The table lists the minimum optical phonon frequency, shear modulus and bulk modulus of 11 crystals of space group Pm, calculated with MACE-MPA-0 in MACE. Unlike the other columns, the mean atomic mass was fixed by the formula alone.

```
crystal       mean atomic mass (u)  min. optical phonon at Γ (cm⁻¹)  shear modulus (GPa)  bulk modulus (GPa)
TiNiSiGe                      51.8                               72                 46.9              115.36
Al2In2BiP3                    73.2                               34                 19.2               59.89
Ga3In3Sb2As4                  91.4                               37                 21.8               47.84
Ta2VCN2                       75.5                               85                 67.8              215.10
ZnCd2NiSe4                    83.1                               24                 13.8               46.69
TaNbVN3                       61.1                              102                131.0              321.67
CoPtRu6Si8                    67.8                               75                106.2              195.38
Ni3RuSi4                      48.7                              128                 82.7              170.10
NiPtIr2Si4                    93.8                               69                 87.6              184.60
Zr4HfTiN6                     56.3                              100                131.9              256.37
NiIrSi2                       76.8                               83                 79.4              177.75
```

Zr4HfTiN6 had the highest shear modulus, 131.9 GPa, and ZnCd2NiSe4 the lowest, 13.8 GPa. Crystals with a higher shear modulus mostly had a higher bulk modulus as well. Ni3RuSi4 and Ta2VCN2 went against this. Ni3RuSi4 had the higher shear modulus, 82.7 GPa against 67.8 GPa, but its bulk modulus, 170.10 GPa, was lower than the 215.10 GPa of Ta2VCN2. Taken as a group, the 3 crystals that contain nitrogen averaged 110.2 GPa in shear modulus, the remaining ones 57.2 GPa.

Calculations of this kind do not tell whether every crystal here can be made. Some of them exist only on paper.